The maximum shift of a host atom, defect formation energy, outward shift of the neighbours and maximum gap near the Fermi level in the following table are calculated values. They were obtained with PBE in VASP for 12 zinc vacancies.

```
crystal     crystal structure                                                                defect  max. shift of a host atom (Å)  defect formation energy (eV)  mean outward shift of neighbours (Å)  max. gap near the Fermi level (eV)
Zn2SiO4                 I-42d                                          Zn vacancy, cell of 27 atoms                            0.1                           6.1                                   0.1                                2.82
MgZnSn2O6                  R3                                          Zn vacancy, cell of 39 atoms                            0.2                           6.0                                   0.2                                1.98
MgZn3O4                 P-43m                                          Zn vacancy, cell of 31 atoms                            0.2                           5.5                                   0.2                                1.43
MgZn2O3                Cmc2_1                            Zn vacancy (site 2 of 2), cell of 23 atoms                            0.2                           5.5                                   0.2                                1.61
MgZnO2                   R-3m                                          Zn vacancy, cell of 27 atoms                            0.1                           4.6                                   0.1                                2.70
Zn2CdS3                  P3m1                            Zn vacancy (site 1 of 2), cell of 23 atoms                            0.2                           4.0                                   0.0                                1.57
Zn5Se2S3                   Cm                            Zn vacancy (site 5 of 5), cell of 29 atoms                            0.1                           3.9                                   0.0                                1.52
ZnCd2Se2S                Imm2                                          Zn vacancy, cell of 29 atoms                            0.2                           3.5                                   0.0                                0.94
ZnCd2HgSe4               P3m1                                          Zn vacancy, cell of 31 atoms                            0.3                           2.9                                   0.0                                0.30
Zn2BeTeS2                Imm2                            Zn vacancy (next to 4 S), cell of 29 atoms                            0.1                           2.6                                   0.0                                1.71
ZnCdTe2                   R3m                                          Zn vacancy, cell of 27 atoms                            0.3                           2.4                                  -0.1                                0.90
KZnP                 P6_3/mmc  Zn vacancy, −1% biaxial strain in the (0001) plane, cell of 23 atoms                            0.1                           2.1                                   0.0                                0.63
```

The defect formation energy and the outward shift of the neighbours tend to move together in this table, although not every pair of crystals follows the pattern. Not every pair fits. Take the Zn vacancy in Zn2SiO4 (defect formation energy 6.1 eV, outward shift of the neighbours 0.1 Å) and the Zn vacancy in MgZn3O4 (defect formation energy 5.5 eV, outward shift of the neighbours 0.2 Å): the Zn vacancy in Zn2SiO4 has the higher defect formation energy, yet its outward shift of the neighbours is smaller. The highest defect formation energy in the table belongs to the Zn vacancy in Zn2SiO4 and the lowest defect formation energy to the Zn vacancy in KZnP. The defect energies are for neutral defects, with atoms exchanged with the pure elements.